# Table of band gaps for crystals that contain silicon

This table gives calculated band gaps for 16 crystals that contain silicon. The calculations used PBEsol+D3(BJ) and were run in GPAW 26.7.0. For the relaxation of the structures, which was done first, PBEsol was used. No calculation is involved in the mean atomic mass, which is obtained from the formula of each crystal. Calculations with PBEsol+D3(BJ) generally underestimate band gaps compared with measurement.

| crystal | mean atomic mass (u) | band gap (eV) |
|---|---|---|
| LiSiBO4 (I-4) | 16 | 6.51 |
| SiO2 (Imma) | 20 | 6.46 |
| SiO2 (Cc) | 20 | 6.36 |
| SiO2 (P6_222) | 20 | 5.79 |
| Si3Ge3N8 (Cc) | 30 | 3.30 |
| Si3N4 (Fd-3m) | 20 | 3.28 |
| SiGeO4 (P-42_1m) | 27 | 2.96 |
| SnSiO4 (P-42_1m) | 35 | 2.01 |
| SnSiO4 (Pmn2_1) | 35 | 2.00 |
| MgSiO3 (Cm) | 20 | 1.68 |
| Mg2SiSnAs4 (I-4) | 62 | 0.99 |
| Si3SnC4 (P3m1) | 31 | 0.97 |
| Si2PbC3 (P6_3mc) | 50 | 0.43 |
| MgSiSeC (R3m) | 36 | 0.28 |
| SiGeSnSe6 (P2) | 77 | 0.23 |
| Si3GeC2 (I-4m2) | 30 | 0.00 |

In most cases, a crystal with a higher mean atomic mass than another has the smaller band gap of the two. Against this tendency, the band gap of Mg2SiSnAs4 is larger than that of Si3GeC2, 0.99 eV as opposed to 0.00 eV, even though Mg2SiSnAs4 has the higher mean atomic mass of the two (62 u as opposed to 30 u). The largest band gap belongs to LiSiBO4 (6.51 eV), the smallest to Si3GeC2 (0.00 eV). The 4 crystals that contain carbon have a mean band gap of 0.42 eV, compared with 3.46 eV for the rest.